### Computed transverse speeds of sound across crystals of space group Pmmn

What follows is a table of transverse speeds of sound for 6 crystals of space group Pmmn, computed with r2SCAN in VASP. The column for mean atomic mass doesn't depend on the calculations at all, only on the formula.

```json
[
  {"crystal": "PdSi", "transverse speed of sound (km/s)": 2.749, "mean atomic mass (u)": 67.3},
  {"crystal": "Ta2O5", "transverse speed of sound (km/s)": 2.879, "mean atomic mass (u)": 63.1},
  {"crystal": "Zr2CN", "transverse speed of sound (km/s)": 5.158, "mean atomic mass (u)": 52.1},
  {"crystal": "NiSi", "transverse speed of sound (km/s)": 3.503, "mean atomic mass (u)": 43.4},
  {"crystal": "AlNi", "transverse speed of sound (km/s)": 3.521, "mean atomic mass (u)": 42.8},
  {"crystal": "Nb2O5", "transverse speed of sound (km/s)": 3.550, "mean atomic mass (u)": 38.0}
]
```

- Mostly, the crystals with a higher mean atomic mass show a lower transverse speed of sound.
- Compare Zr2CN with AlNi: Zr2CN has the higher mean atomic mass, 52.1 u against 42.8 u, while its transverse speed of sound of 5.158 km/s is higher than the 3.521 km/s of AlNi.
- For PdSi the transverse speed of sound is 2.749 km/s, the lowest in the set, whereas Zr2CN reaches 5.158 km/s, the highest.